### A table of Fermi velocities for crystals of space group I4/mmm

Using FLEUR MaX-R8.1 with PBE, we calculated the Fermi velocities of 7 crystals of space group I4/mmm. The results are tabulated here. Crystal structures were relaxed beforehand with PBEsol. The formula alone determines the mean atomic mass listed in the table.

| crystal | mean Fermi velocity (×10⁵ m/s) | mean atomic mass (u) |
|---|---|---|
| VPd3 | 2.97 | 92.55 |
| Ta2AlRu | 4.08 | 122.49 |
| Pd | 4.20 | 106.42 |
| NbPd3 | 4.58 | 103.04 |
| WGe2 | 4.62 | 109.70 |
| TaPd3 | 5.36 | 125.05 |
| InPb2 | 11.90 | 176.41 |

Among all entries, InPb2 has the highest Fermi velocity at 11.90 ×10⁵ m/s, while VPd3 has the lowest at 2.97 ×10⁵ m/s. The data show a tendency for mean atomic mass to be higher where Fermi velocity is higher. For NbPd3 and Ta2AlRu, the trend is reversed: 4.58 ×10⁵ m/s against 4.08 ×10⁵ m/s in Fermi velocity, but 103.04 u against 122.49 u in mean atomic mass, so the mean atomic mass of NbPd3 is lower. The series VPd3 2.97 ×10⁵ m/s, NbPd3 4.58 ×10⁵ m/s, TaPd3 5.36 ×10⁵ m/s shows Fermi velocity growing with every step down the group.